Layer spacing, interlayer binding energy and mean nearest-neighbour distance in sheets that contain gallium

The following table gives layer spacing, interlayer binding energy and mean nearest-neighbour distance for 7 sheets that contain gallium. Each value is a calculated one. The method is PET-MAD-S 1.6+D3(BJ), and the program is UPET.

```json
[
  {"crystal": "GaInTe2", "form": "parallel, Te over a hollow", "layer spacing (Å)": 8.621, "binding energy of the two layers (J/m²)": 0.2688, "mean nearest-neighbour distance (Å)": 2.685},
  {"crystal": "GaInSe2", "form": "turned 180°, Se over In", "layer spacing (Å)": 8.248, "binding energy of the two layers (J/m²)": 0.2866, "mean nearest-neighbour distance (Å)": 2.558},
  {"crystal": "Ga2TeSe", "form": "turned 180°, Se over Ga", "layer spacing (Å)": 8.232, "binding energy of the two layers (J/m²)": 0.2865, "mean nearest-neighbour distance (Å)": 2.498},
  {"crystal": "GaInSeS", "form": "parallel, S over a hollow", "layer spacing (Å)": 8.056, "binding energy of the two layers (J/m²)": 0.3006, "mean nearest-neighbour distance (Å)": 2.494},
  {"crystal": "GaSe", "form": "turned 180°, Se over a hollow", "layer spacing (Å)": 7.979, "binding energy of the two layers (J/m²)": 0.2917, "mean nearest-neighbour distance (Å)": 2.448},
  {"crystal": "GaInS2", "form": "parallel, S over Ga", "layer spacing (Å)": 7.946, "binding energy of the two layers (J/m²)": 0.2995, "mean nearest-neighbour distance (Å)": 2.432},
  {"crystal": "GaS", "form": "turned 180°, S over a hollow", "layer spacing (Å)": 7.691, "binding energy of the two layers (J/m²)": 0.2932, "mean nearest-neighbour distance (Å)": 2.329}
]
```

The layer spacing ranges from 7.691 Å for GaS to 8.621 Å for GaInTe2. The order by layer spacing and the order by mean nearest-neighbour distance are identical. Crystals that contain sulfur number 3. On average their layer spacing is 7.898 Å, against 8.270 Å for the others.